The table lists the gap between filled and empty levels and outward shift of the neighbours of 8 point defects in crystals that contain zinc. We calculate all values with r2SCAN in VASP.

| crystal | crystal structure | defect | gap between filled and empty levels (eV) | mean outward shift of neighbours (Å) |
|---|---|---|---|---|
| TiZn | CsCl type | Zn-on-Ti antisite, cell of 32 atoms | 0.0 | −0.04 |
| LiZnP | half-Heusler | P-on-Zn antisite, cell of 24 atoms | 0.0 | 0.06 |
| MgZnO2 | Pm | Mg vacancy (site 3 of 3), cell of 23 atoms | 0.0 | 0.22 |
| ZnCd2HgTe4 | P3m1 | Hg-on-Zn antisite, cell of 32 atoms | 0.5 | 0.14 |
| Zn3Te2Se | P3m1 | Te-on-Se antisite, cell of 24 atoms | 1.3 | 0.12 |
| ZnCd3S4 | Cm | S vacancy (site 1 of 4), cell of 31 atoms | 1.6 | −0.05 |
| MgZnCdO3 | Cm | O vacancy (next to 2 Cd, 1 Mg and 1 Zn), cell of 35 atoms | 1.8 | −0.12 |
| Mg3Zn3SeS5 | P3m1 | Zn-on-Mg antisite (site 3 of 3), cell of 36 atoms | 2.4 | −0.08 |

A larger gap between filled and empty levels mostly goes with a smaller outward shift of the neighbours in this set. The Hg-on-Zn antisite in ZnCd2HgTe4 and the Zn-on-Ti antisite in TiZn illustrate a departure: the gap between filled and empty levels is 0.5 eV for the Hg-on-Zn antisite in ZnCd2HgTe4 and 0.0 eV for the Zn-on-Ti antisite in TiZn, but the outward shift of the neighbours of the Hg-on-Zn antisite in ZnCd2HgTe4 (0.14 Å) is larger than that of the Zn-on-Ti antisite in TiZn (−0.04 Å). The largest outward shift of the neighbours belongs to the Mg vacancy in MgZnO2 (0.22 Å) and the smallest outward shift of the neighbours to the O vacancy in MgZnCdO3 (−0.12 Å).